Here are 11 crystals of space group Pm-3m with their longitudinal speed of sound, formation energy, bulk modulus and mean nearest-neighbour distance. The values come from PET-OMAD-S calculations run in UPET.

| crystal | longitudinal speed of sound (km/s) | formation energy (eV/atom) | bulk modulus (GPa) | mean nearest-neighbour distance (Å) |
|---|---|---|---|---|
| Zr4AsN3 | 6.8 | −1.30 | 189.5 | 2.41 |
| Pb4Te3S | 3.0 | −0.36 | 44.8 | 3.17 |
| ScPb3Se4 | 3.3 | −0.70 | 56.5 | 2.98 |
| Y3ScSb4 | 4.2 | −1.13 | 61.2 | 3.03 |
| TaNb3C4 | 6.9 | −0.64 | 278.0 | 2.22 |
| Hf3TiN4 | 6.1 | −1.93 | 248.3 | 2.22 |
| Y4Bi3As | 3.8 | −1.06 | 63.2 | 3.06 |
| Sc4Sb3P | 4.9 | −1.05 | 72.7 | 2.84 |
| HfTa3CN3 | 5.8 | −1.21 | 304.8 | 2.21 |
| Mg8GeSn3 | 4.6 | −0.22 | 39.9 | 2.84 |
| Lu3InC | 4.1 | −0.57 | 88.5 | 2.56 |

TaNb3C4 has the highest longitudinal speed of sound in the table (6.9 km/s), and Pb4Te3S has the lowest longitudinal speed of sound (3.0 km/s). The longitudinal speed of sound and the mean nearest-neighbour distance tend to move in opposite directions here. Where the longitudinal speed of sound is higher, the mean nearest-neighbour distance is usually smaller. One exception is Zr4AsN3 compared with HfTa3CN3: the longitudinal speed of sound of Zr4AsN3 is higher (6.8 km/s against 5.8 km/s), but its mean nearest-neighbour distance is larger, at 2.41 Å against 2.21 Å. Averaged over the 3 crystals that contain nitrogen, the longitudinal speed of sound is 6.2 km/s, compared with 4.3 km/s for the others.